This section collects maximum zone-centre phonon frequency without LO shift and volume per atom for 12 crystals that contain silicon. All values are my own PET-OMAD-S results from UPET 0.3.1.

```
crystal,structure,"max. phonon at Γ, no LO shift (cm⁻¹)",volume per atom (Å³)
CaNi2Si2,I4/mmm,357.45,14.889
NbWMoSi6,Fmm2,394.64,13.676
Ti2VMoSi4,Pmmm,416.89,13.814
SrZrSi2Ge2,Imm2,420.50,20.588
TiVSi4,F222,458.04,13.123
Si5Sn3,C2/c,464.01,24.915
Si7Sn,Amm2,481.75,21.587
GaAg2Si2B,P-6m2,518.07,16.099
Ta3W2Si2C3,R3m,687.88,12.770
Hf3Si3N8,P31c,944.27,13.274
SiC,P-3m1,971.19,10.627
SiO2,P6_3/mmc,1237.75,17.136
```

There is no evident tendency linking maximum zone-centre phonon frequency without LO shift and volume per atom among these entries. Ti2VMoSi4 and SrZrSi2Ge2 have nearly the same maximum zone-centre phonon frequency without LO shift (416.89 cm⁻¹ and 420.50 cm⁻¹) but clearly different volume per atom (13.814 Å³ and 20.588 Å³).